For 10 crystals of space group P222_1, the bulk moduli were computed with MACE-MPA-0. The program used was MACE 0.3.16. The table summarises the results. Only the mean atomic mass is not a calculated quantity here, as it follows from the formula.

| crystal | mean atomic mass (u) | bulk modulus (GPa) |
|---|---|---|
| BPC2 | 16 | 164.0 |
| Li2ScInS4 | 38 | 35.0 |
| VCrS4 | 39 | 18.2 |
| ScInCu2S4 | 52 | 63.8 |
| GeSnS4 | 53 | 17.9 |
| MgZnCd2S4 | 55 | 55.7 |
| AlGaSbP | 62 | 65.9 |
| MgCdGe2As4 | 73 | 54.5 |
| MgZnCd2Se4 | 79 | 44.1 |
| AlInAg2Te4 | 108 | 37.2 |

In this table, bulk modulus and mean atomic mass show no clear relation to each other. Among these crystals, the bulk modulus is highest for BPC2 and lowest for GeSnS4, with values of 164.0 GPa and 17.9 GPa respectively. Whether all of these crystals can be made is a question that calculations of this kind do not answer. Some of them exist only on paper.